**Crystals of two elements and their mean nearest-neighbour distance and density**

Calculated values of mean nearest-neighbour distance and density are reported here for 10 crystals of two elements. They were obtained with tblite 0.8.0 at the GFN1-xTB level. Unlike the other columns, the mean atomic mass is obtained from the formula alone and not from the calculations.

```
crystal,structure,mean nearest-neighbour distance (Å),density (g/cm³),mean atomic mass (u)
LiPt7,Fm-3m,2.81,18.209,171.56
GeC,NiAs type,2.23,6.322,42.32
InAs,zinc blende,2.63,5.595,94.87
Ge7Sn3,R3m,2.54,5.372,86.45
Ge3Sn,Cm,2.50,5.349,84.15
Ge5Sn,C2/m,2.50,5.235,80.31
Si7Sn5,Cm,2.48,4.229,65.85
TiS2,fluorite,2.55,3.635,37.33
Si3C5,P-43m,1.75,3.103,18.04
BP,Fmm2,1.86,2.161,20.89
```

LiPt7 shows the highest density of all entries, 18.209 g/cm³. At the other end of the range lies BP, with 2.161 g/cm³. On the whole, the mean atomic mass tends to be higher where the density is higher.

GeC and Ge3Sn provide a counterexample. The density of GeC is higher (6.322 g/cm³ against 5.349 g/cm³), but the mean atomic mass of GeC is lower (42.32 u against 84.15 u). The lower density of Ge3Sn relative to GeC, despite its heavier atoms, follows from its larger volume per atom, 26.1 Å³ compared with 11.1 Å³. Since density is mean atomic mass over volume per atom, the extra volume more than offsets the additional mass.